## Fermi velocity and density of states near the Fermi level computed for crystals of three elements

For 12 crystals of three elements, the Fermi velocity and density of states near the Fermi level were calculated at the PBEsol level using VASP 6.6.1. The results are collected in the following table. Note on the columns: the mean atomic mass is obtained from the formula, not from the calculations.

<table>
<tr><th>crystal</th><th>structure</th><th>mean Fermi velocity (×10⁵ m/s)</th><th>mean atomic mass (u)</th><th>DOS within 0.2 eV of the Fermi level (states/eV per atom)</th></tr>
<tr><td>InAuTe2</td><td>P3m1</td><td>3.31</td><td>141.75</td><td>0.243</td></tr>
<tr><td>Si2SnC</td><td>Pmm2</td><td>8.39</td><td>46.72</td><td>0.251</td></tr>
<tr><td>SiGeSn2</td><td>C222</td><td>11.02</td><td>84.53</td><td>0.419</td></tr>
<tr><td>TaPtSi2</td><td>P4/mmm</td><td>5.45</td><td>108.05</td><td>0.496</td></tr>
<tr><td>SnTeSe</td><td>P3m1</td><td>7.19</td><td>108.43</td><td>0.506</td></tr>
<tr><td>BeOs2Si</td><td>Heusler</td><td>7.86</td><td>104.39</td><td>0.515</td></tr>
<tr><td>CrMoC2</td><td>R-3m</td><td>3.59</td><td>42.99</td><td>0.571</td></tr>
<tr><td>Hf2AlC</td><td>Imm2</td><td>2.93</td><td>98.99</td><td>0.594</td></tr>
<tr><td>AlAuO2</td><td>R3m</td><td>1.00</td><td>63.99</td><td>0.746</td></tr>
<tr><td>GaFe2Ir</td><td>Heusler</td><td>2.76</td><td>93.41</td><td>1.128</td></tr>
<tr><td>GaPt2Re</td><td>Heusler</td><td>2.91</td><td>161.52</td><td>1.153</td></tr>
<tr><td>LiCeBi</td><td>half-Heusler</td><td>1.00</td><td>118.68</td><td>2.679</td></tr>
</table>

In general, the higher the Fermi velocity, the lower the density of states near the Fermi level, although the trend is not strict. An exception: BeOs2Si has a higher Fermi velocity than InAuTe2 (7.86 ×10⁵ m/s and 3.31 ×10⁵ m/s), but the density of states near the Fermi level of BeOs2Si, 0.515 states/eV per atom, is higher than that of InAuTe2, 0.243 states/eV per atom. The tendency fails for GaPt2Re and AlAuO2 too. Although the Fermi velocity of GaPt2Re, 2.91 ×10⁵ m/s, is higher than that of AlAuO2, 1.00 ×10⁵ m/s, the density of states near the Fermi level of GaPt2Re, 1.153 states/eV per atom, is higher than that of AlAuO2, 0.746 states/eV per atom. Split the table into the 3 crystals that contain tin and the rest. The mean Fermi velocity is 8.87 ×10⁵ m/s for the first group and 3.42 ×10⁵ m/s for the second.